This table gives calculated minimum optical phonon frequency, density and effective electron mass of 6 crystals that contain oxygen. The calculations were done with PBE in the unnamed plane-wave code.

```json
[
  {"crystal": "AlInO3 (R-3c)", "min. optical phonon at Γ (cm⁻¹)": -139, "density (g/cm³)": 6.131, "electron mass (mₑ)": 0.266},
  {"crystal": "LuGaO3 (Imm2)", "min. optical phonon at Γ (cm⁻¹)": -125, "density (g/cm³)": 8.401, "electron mass (mₑ)": 0.302},
  {"crystal": "NaZr2BiO6 (Amm2)", "min. optical phonon at Γ (cm⁻¹)": -30, "density (g/cm³)": 5.780, "electron mass (mₑ)": 0.516},
  {"crystal": "ZnGeO2 (P3m1)", "min. optical phonon at Γ (cm⁻¹)": 47, "density (g/cm³)": 4.437, "electron mass (mₑ)": 0.344},
  {"crystal": "TiGeO4 (Cmmm)", "min. optical phonon at Γ (cm⁻¹)": 48, "density (g/cm³)": 4.988, "electron mass (mₑ)": 0.529},
  {"crystal": "Mg2TiSiO6 (R3)", "min. optical phonon at Γ (cm⁻¹)": 228, "density (g/cm³)": 3.755, "electron mass (mₑ)": 2.113}
]
```

LuGaO3 has the highest density in the table (8.401 g/cm³), and Mg2TiSiO6 has the lowest density (3.755 g/cm³). In general, the density decreases as the minimum optical phonon frequency increases, though not in every case. Compare LuGaO3 and AlInO3. With -125 cm⁻¹, the minimum optical phonon frequency of LuGaO3 is higher than the -139 cm⁻¹ of AlInO3, yet its density, 8.401 g/cm³, is higher than 6.131 g/cm³. The table reports imaginary phonon frequencies as negative numbers. Where one appears, the structure is not stable in this form.